Below, 11 crystals that contain cobalt are listed together with their mean nearest-neighbour distance, band gap and density, which were obtained from PBE+U calculations in VASP. The mean atomic mass is included for reference and follows from the formula rather than from the calculations.

| crystal | structure | mean atomic mass (u) | mean nearest-neighbour distance (Å) | band gap (eV) | density (g/cm³) |
|---|---|---|---|---|---|
| V2MnCoP2 | R3m | 46 | 2.302 | 0.65 | 5.9 |
| MnCoO2 | R-3m | 36 | 2.176 | 0.00 | 5.8 |
| CoSbO3 | R3 | 46 | 2.058 | 0.00 | 6.2 |
| CoPtO2 | R-3m | 72 | 1.937 | 0.00 | 11.3 |
| V2MnCoBi2 | R3m | 106 | 2.538 | 0.50 | 9.9 |
| CoAgO2 | R-3m | 50 | 1.978 | 1.55 | 7.4 |
| CoAgO2 | P6_3/mmc | 50 | 1.976 | 1.32 | 7.4 |
| CoO | rock salt | 37 | 2.123 | 0.00 | 6.5 |
| BaSrCoNiO5 | Pmmm | 47 | 2.068 | 0.00 | 6.0 |
| CoNiO2 | R-3m | 37 | 2.111 | 2.84 | 6.5 |
| V2MnCoSb2 | R3m | 77 | 2.478 | 0.49 | 7.7 |

For CoPtO2 a density of 11.3 g/cm³ was obtained, the highest in the set, and for MnCoO2 one of 5.8 g/cm³, the lowest. Where the mean atomic mass is higher, the density is mostly higher too.

One exception is given by BaSrCoNiO5, whose mean atomic mass (47 u) is higher than that of CoO (37 u) while its density (6.0 g/cm³) is lower than that of CoO (6.5 g/cm³). Heavier atoms are found in BaSrCoNiO5 than in CoO, yet BaSrCoNiO5 is the less dense. Density equals the mean atomic mass divided by the volume per atom, and the volume per atom of BaSrCoNiO5, 13.05 Å³, is sufficiently larger than that of CoO, 9.57 Å³, to explain this.